# Survey of films with (010) faces with respect to mean nearest-neighbour distance and surface energy

For 9 films with (010) faces, the mean nearest-neighbour distance and surface energy were calculated with MACE-MPA-0 using MACE 0.3.16. The results are collected in the following table.

```
crystal	crystal structure	film	mean nearest-neighbour distance (Å)	surface energy (J/m²)
Zn2CdSe2S(010)	Cm	6.1 Å	2.397	0.32
Li4SiGeS6(010)	Cm	11.8 Å	2.240	0.26
Zr2HfN3(010)	C2/m	4.8 Å	2.215	2.64
CaZrCo4Si4(010)	C2/m	5.7 Å	2.358	1.98
PbO2(010)	Pbcn	14.8 Å	2.162	0.82
NiCu5(010)	C2/m	3.6 Å	2.446	1.53
Ta2NbN3(010)	Imm2	9.0 Å	2.017	2.20
Li2CuO2(010)	Immm	5.5 Å	1.935	0.67
MoAsP(010)	Cmc2_1	17.3 Å	2.354	0.79
```

For the crystals listed, the surface energy gives no reliable indication of the mean nearest-neighbour distance. Of the crystals in the table, NiCu5(010) has the largest mean nearest-neighbour distance at 2.446 Å, and Li2CuO2(010) the smallest at 1.935 Å.